For 15 crystals of four elements, we collect here the formation energy, volume per atom and density as calculated with MACE-MPA-0+D3(BJ) using MACE 0.3.16. Unlike the other columns, the mean atomic mass comes from the formula alone rather than from the calculations.

| crystal | formation energy (eV/atom) | mean atomic mass (u) | volume per atom (Å³) | density (g/cm³) |
|---|---|---|---|---|
| Mg4HfSnO8 (P2/m) | -2.8500 | 37.3 | 11.4 | 5.46 |
| MgZn3Hg2O6 (C2) | -1.3523 | 59.8 | 13.8 | 7.19 |
| BaSr2Sn3O9 (P4/mmm) | -2.4674 | 54.2 | 13.9 | 6.49 |
| GaSbTeSe2 (R3m) | -0.3057 | 95.4 | 25.2 | 6.28 |
| SbAs3Te4Se2 (Pm) | -0.0948 | 101.5 | 27.1 | 6.21 |
| CaSn3SeS3 (P4/mmm) | -0.9504 | 71.4 | 24.6 | 4.81 |
| Ba2TaBiO6 (R-3) | -2.7743 | 76.1 | 16.0 | 7.87 |
| RbLiTa2O6 (Amm2) | -2.7937 | 55.0 | 12.9 | 7.06 |
| Sr3Nb2ZnO9 (P-3m1) | -2.8855 | 43.9 | 13.2 | 5.52 |
| NiPtRu2Ge4 (Pm) | -0.4012 | 93.3 | 14.7 | 10.51 |
| SrLi2Nb2O7 (Cmcm) | -2.8188 | 33.3 | 12.0 | 4.61 |
| Al4AsP3O16 (I-4) | -2.6532 | 22.2 | 15.6 | 2.36 |
| BaSrZr2O6 (Amm2) | -3.4509 | 50.3 | 14.9 | 5.62 |
| Cr2SiGeTe6 (R3) | -0.1824 | 97.0 | 26.8 | 6.01 |
| TaNbAg2O6 (R-3) | -2.0496 | 58.6 | 12.3 | 7.90 |

Among these crystals, SbAs3Te4Se2 has the largest volume per atom at 27.1 Å³, while Mg4HfSnO8 has the smallest at 11.4 Å³. Looking down the table, the crystals with a larger volume per atom mostly show a higher mean atomic mass as well. Still, there are departures from the trend, such as Al4AsP3O16 and TaNbAg2O6. Here Al4AsP3O16 has the larger volume per atom, at 15.6 Å³ against 12.3 Å³, while its mean atomic mass is lower, at 22.2 u against 58.6 u.